Below are mean nearest-neighbour distance, density and band gap for 9 crystals of space group P-62m that contain sulfur, as obtained from calculations with PBE in VASP 6.6.1.

\begin{tabular}{lrrr}
\hline
crystal & mean nearest-neighbour distance (Å) & density (g/cm³) & band gap (eV) \\
\hline
K5NaS3 & 2.9804 & 1.7 & 1.4 \\
Mg6Te3SeS2 & 2.7776 & 4.1 & 1.1 \\
KS & 2.6749 & 1.9 & 1.5 \\
Hf3Bi2S3 & 2.6491 & 8.9 & 0.0 \\
Hf3Sb2S3 & 2.6301 & 7.9 & 0.0 \\
Hf3As2S3 & 2.5874 & 7.9 & 0.0 \\
Hf3P2S3 & 2.5631 & 7.4 & 0.0 \\
Na2OsS4 & 2.5058 & 4.2 & 0.0 \\
Ta9Co2S6 & 2.4633 & 10.5 & 0.0 \\
\hline
\end{tabular}

K5NaS3 has the largest mean nearest-neighbour distance, at 2.9804 Å. Ta9Co2S6 has the smallest, at 2.4633 Å. Band gap and mean nearest-neighbour distance tend to move together here. Crystals with a larger band gap mostly show a larger mean nearest-neighbour distance. KS and K5NaS3 do not follow this tendency. KS has the larger band gap (1.5 eV against 1.4 eV), but its mean nearest-neighbour distance is smaller (2.6749 Å against 2.9804 Å). Going down the group in Hf3P2S3 2.5631 Å, Hf3As2S3 2.5874 Å, Hf3Sb2S3 2.6301 Å, Hf3Bi2S3 2.6491 Å, the mean nearest-neighbour distance becomes larger each time.